Values of formation energy and mean nearest-neighbour distance calculated for crystals that contain silicon

Listed below are the formation energy and mean nearest-neighbour distance of 15 crystals that contain silicon, as calculated with vdW-DF using SIESTA.

```
crystal      structure  formation energy (eV/atom)  mean nearest-neighbour distance (Å)
Si3N4           P6_3/m                       -1.15                                 1.76
Si2N2O          Cmc2_1                       -1.64                                 1.69
MoSi2C3           P3m1                        0.05                                 1.94
Mg8Si3Ge         Pm-3m                       -0.23                                 2.79
SiO2            P3_221                       -2.72                                 1.64
SiGeO4              C2                       -2.25                                 1.71
Si3N4            Fd-3m                       -0.99                                 1.84
ZrSiO4        I4_1/amd                       -3.22                                 1.74
MgSi2GeN4          I-4                       -0.75                                 1.90
Co2Ni2Si3Ge         Pm                       -0.28                                 2.33
NbSi2C3           P3m1                       -0.05                                 1.96
HfSi2             Cmcm                       -0.40                                 2.60
SiGeSnO6            P1                       -1.82                                 1.75
Si3N4            I-43d                       -1.06                                 1.77
ZrSi2             Cmcm                       -0.51                                 2.62
```

In general, a higher formation energy is accompanied by a larger mean nearest-neighbour distance. One deviation from the trend is found when MoSi2C3 is compared with ZrSi2: with a higher formation energy (0.05 eV/atom against -0.51 eV/atom), MoSi2C3 nevertheless has a mean nearest-neighbour distance that is smaller (1.94 Å against 2.62 Å). The tendency is also not followed by Si2N2O and ZrSiO4. A higher formation energy is computed for Si2N2O (-1.64 eV/atom) than for ZrSiO4 (-3.22 eV/atom), whereas the mean nearest-neighbour distance of Si2N2O, 1.69 Å, is smaller than that of ZrSiO4, 1.74 Å.